Below are 15 silver-doped crystals with their distance to the site's neighbours and substitution energy, each calculated in MACE 0.3.16 using MACE-MPA-0.

\begin{tabular}{lrrrr}
\hline
crystal & crystal structure & defect & mean distance to neighbours (Å) & substitution energy (eV) \\
\hline
CdCu2SnTe2Se2 & Fmm2 & Ag-doped, cell of 32 atoms & 2.716 & 0.1 \\
Mg2Si & antifluorite & Ag-doped, cell of 48 atoms & 2.768 & 0.3 \\
Y2MgC2 & P-6m2 & Ag-doped, cell of 35 atoms & 2.352 & 0.5 \\
Mg3ZnO4 & Pm-3m & Ag-doped, cell of 32 atoms & 2.286 & 3.0 \\
AlCu & C2/m & Ag-doped, cell of 30 atoms & 2.682 & 0.7 \\
ZnNiSb & half-Heusler & Ag-doped, cell of 24 atoms & 2.753 & 1.0 \\
MgScGaO4 & R3m & Ag-doped, cell of 28 atoms & 2.224 & 6.0 \\
BeAu & P2\_13 & Ag-doped, cell of 32 atoms & 2.565 & 0.5 \\
CoNi4Si10 & Immm & Ag-doped, cell of 30 atoms & 2.555 & 3.5 \\
PtIr3 & Cmmm & Ag-doped, cell of 32 atoms & 2.752 & 1.2 \\
Ba2CuHgO4 & P4/mmm & Ag-doped, cell of 32 atoms & 2.116 & 1.3 \\
InPd & CsCl type & Ag-doped, cell of 32 atoms & 2.910 & 0.3 \\
HfAl2CdO6 & P-3m1 & Ag-doped, cell of 40 atoms & 2.312 & 2.7 \\
NiB & Cmcm & Ag-doped, cell of 24 atoms & 2.289 & 3.2 \\
PdPt3Si4 & Pm & Ag-doped, cell of 32 atoms & 2.708 & 2.1 \\
\hline
\end{tabular}

As a rule, where the substitution energy is higher, the distance to the site's neighbours is smaller. Exceptions exist, among them Ag-doped CoNi4Si10 and Ag-doped Ba2CuHgO4. The substitution energy of Ag-doped CoNi4Si10 is higher (3.5 eV versus 1.3 eV), while its distance to the site's neighbours is larger (2.555 Å versus 2.116 Å).

Ag-doped PdPt3Si4 and Ag-doped Y2MgC2 likewise go against the tendency. The substitution energy of Ag-doped PdPt3Si4 is higher (2.1 eV against 0.5 eV), while its distance to the site's neighbours is larger (2.708 Å against 2.352 Å for Ag-doped Y2MgC2). The largest distance to the site's neighbours belongs to Ag-doped InPd (2.910 Å), the smallest to Ag-doped Ba2CuHgO4 (2.116 Å). Splitting the table gives a mean distance to the site's neighbours of 2.235 Å for the 4 crystals that contain oxygen and 2.641 Å for the rest. All defects here carry no charge, and their energies assume exchange of atoms with the pure elements.